The following table covers 11 crystals of space group P-6m2 that contain selenium. It shows their calculated minimum optical phonon frequency and lattice parameter a, obtained with PBE+D3(BJ) in VASP 6.6.1.

```
crystal    min. optical phonon at Γ (cm⁻¹)  a (Å)
MoSnSe4                              25.97  3.511
ZrSeS                                24.31  3.600
TaWSe2S2                             24.03  3.290
NbTeSe                               21.71  3.495
TaSeS                                19.90  3.360
WMo3Se8                              19.75  3.279
W2Se3S                               18.93  3.247
Re2Se3S                              17.09  3.167
TaNbW2Se8                            15.05  3.350
LuNbSe4                              14.34  3.528
LiGaSe2                             -31.79  3.716
```

The lattice parameter a and the minimum optical phonon frequency show no clear relation in this table.

The table lists imaginary frequencies as negative numbers. Where such a number appears, the structure is not stable in its present form.